The table below lists the volume per atom, transverse speed of sound and density of 13 crystals of space group C2/m, calculated with MACE-MPA-0 in MACE 0.3.16.

| crystal | volume per atom (Å³) | transverse speed of sound (km/s) | density (g/cm³) |
|---|---|---|---|
| HfTi5N6 | 9.98 | 4.6 | 6.96 |
| ZrTi5N6 | 10.05 | 5.0 | 5.71 |
| TiSiSn2O8 | 10.87 | 4.4 | 5.62 |
| Ta2Nb2CN3 | 10.91 | 3.8 | 11.44 |
| HfSiSn2O8 | 11.33 | 3.8 | 6.99 |
| Fe2Ni3 | 11.34 | 3.1 | 8.43 |
| ZrSiSn2O8 | 11.49 | 4.1 | 5.84 |
| VInCd2O6 | 12.16 | 3.1 | 6.64 |
| ScInN2 | 12.21 | 4.0 | 6.39 |
| FeNiRu2 | 12.81 | 3.3 | 10.26 |
| SrRuO3 | 13.24 | 1.7 | 5.94 |
| BaCa3O4 | 16.14 | 3.5 | 4.14 |
| BaZrAl8 | 20.76 | 2.8 | 3.55 |

The transverse speed of sound ranges from 1.7 km/s for SrRuO3 to 5.0 km/s for ZrTi5N6. The volume per atom and the transverse speed of sound tend to move in opposite directions: where the volume per atom is larger, the transverse speed of sound is mostly lower. One counterexample is ScInN2, whose volume per atom of 12.21 Å³ is larger than that of Fe2Ni3 (11.34 Å³). Its transverse speed of sound of 4.0 km/s is nevertheless higher than the 3.1 km/s found for Fe2Ni3. The transverse speed of sound falls steadily along the series TiSiSn2O8 4.4 km/s, ZrSiSn2O8 4.1 km/s, HfSiSn2O8 3.8 km/s, in which one element descends its group of the periodic table.